## Calculated change in volume per atom and distance to the site's neighbours for point defects in crystals that contain silicon

We calculated change in volume per atom and distance to the site's neighbours for 12 point defects in crystals that contain silicon. All values come from r2SCAN calculations carried out in VASP 6.6.1.

```
crystal,crystal structure,defect,change in volume (%),mean distance to neighbours (Å)
Si4GeSn,Cm,"In-doped, cell of 36 atoms",1.2,2.6278
Si3Ge5,P3m1,5% Al,0.3,2.4337
Ta2NbSi6,C222,"Zr-doped, cell of 36 atoms",0.9,2.7379
Ta2WSi6,C222,4.17% Sn,1.9,2.8976
Si2Ge3Sn,Pmn2_1,"B-doped, cell of 24 atoms",-3.5,2.1415
Si,Ia-3,6.25% Bi,5.2,2.7073
V5SiB2,I4/mcm,10% Nb,3.4,2.5794
HfSi2,Cmcm,12.5% Ga,1.0,2.7069
Al2SiO5,P-1,"V-doped, cell of 32 atoms",2.0,1.7805
WMo2Si6,C222,"Ta-doped, cell of 36 atoms",0.6,2.6324
SiSn,P3m1,16.7% Al,1.6,2.6809
CoNiSi4,Pmmn,"Cu-doped, cell of 24 atoms",1.4,2.3687
```

- Of all the entries, Si with 6.25% Bi reaches the largest change in volume per atom and B-doped Si2Ge3Sn the smallest, with 5.2 % and -3.5 % respectively.
- No clear connection between distance to the site's neighbours and change in volume per atom can be seen among these crystals.
- Of the crystals in the table, 3 contain germanium. Their mean change in volume per atom is -0.7 %, against 2.0 % for the others.